Below are 7 crystals of three elements. For each, the table gives maximum zone-centre phonon frequency without LO shift, Poisson's ratio, minimum optical phonon frequency and bulk modulus, calculated with rev-vdW-DF2 in CP2K.

```
crystal          structure  max. phonon at Γ, no LO shift (cm⁻¹)  Poisson's ratio  min. optical phonon at Γ (cm⁻¹)  bulk modulus (GPa)
Si2SnC                Fmm2                                 671.0            0.243                              139                89.9
YAlN2                 R-3m                                 620.6            0.296                              159               185.9
SrTaO3    cubic perovskite                                 610.3            0.300                              104               191.6
SrHfO3    cubic perovskite                                 558.2            0.238                               59               167.7
LiGaS2               I-42d                                 393.5            0.294                              100                45.0
W3MoTe8               Imm2                                 270.1            0.206                               19                39.2
Sc2Te2Se              R-3m                                 255.9            0.238                               50                32.1
```

Look at Poisson's ratio and minimum optical phonon frequency side by side. A higher Poisson's ratio usually comes with a higher minimum optical phonon frequency. Not every crystal fits. SrTaO3 has a higher Poisson's ratio than Si2SnC (0.300 against 0.243), but a lower minimum optical phonon frequency (104 cm⁻¹ against 139 cm⁻¹). A similar Poisson's ratio does not mean a similar minimum optical phonon frequency. YAlN2 and LiGaS2 show this: 0.296 and 0.294, but 159 cm⁻¹ and 100 cm⁻¹.